## Tabulated formation energy, density and volume per atom of crystals of three elements

Listed below are 9 crystals of three elements together with their formation energy, density and volume per atom. These values were obtained from MACE-MPA-0 calculations in MACE 0.3.16. It should be kept in mind that the mean atomic mass follows from the composition and was not calculated.

```
crystal    structure  formation energy (eV/atom)  density (g/cm³)  volume per atom (Å³)  mean atomic mass (u)
ZrTiO4          P2/c                      -3.337              4.2                 13.38                  33.8
Sc5Ga3O12         R3                      -3.014              4.6                 11.22                  31.3
GaAl3N4           Cm                      -1.227              3.9                 10.94                  25.8
BeGeN2         I-42d                      -0.680              4.8                  9.46                  27.4
YRu3Si2       P6/mmm                      -0.667              7.6                 16.32                  74.7
TiAlNi4        F-43m                      -0.412              7.0                 12.32                  51.6
CdHg2S3         Imm2                      -0.304              6.3                 26.85                 101.6
ZrFeH2          Cmmm                      -0.267              6.9                  9.03                  37.3
CuSbSe2          R3m                      -0.050              5.3                 26.85                  85.8
```

The formation energy ranges from -3.337 eV/atom for ZrTiO4 to -0.050 eV/atom for CuSbSe2. As a rule, though not without exceptions, the crystals with the higher formation energy are also those with the higher mean atomic mass. One exception is GaAl3N4, compared with ZrTiO4. Although the formation energy of GaAl3N4 is higher (-1.227 eV/atom against -3.337 eV/atom), its mean atomic mass (25.8 u) is lower than that of ZrTiO4 (33.8 u). The comparison of ZrFeH2 with YRu3Si2 also runs counter to the tendency, since ZrFeH2 has a higher formation energy than YRu3Si2, -0.267 eV/atom against -0.667 eV/atom, but its mean atomic mass of 37.3 u is lower than the 74.7 u found for YRu3Si2. BeGeN2 and YRu3Si2 have almost equal formation energies, -0.680 eV/atom and -0.667 eV/atom. Their mean atomic masses, however, are clearly different: 27.4 u and 74.7 u.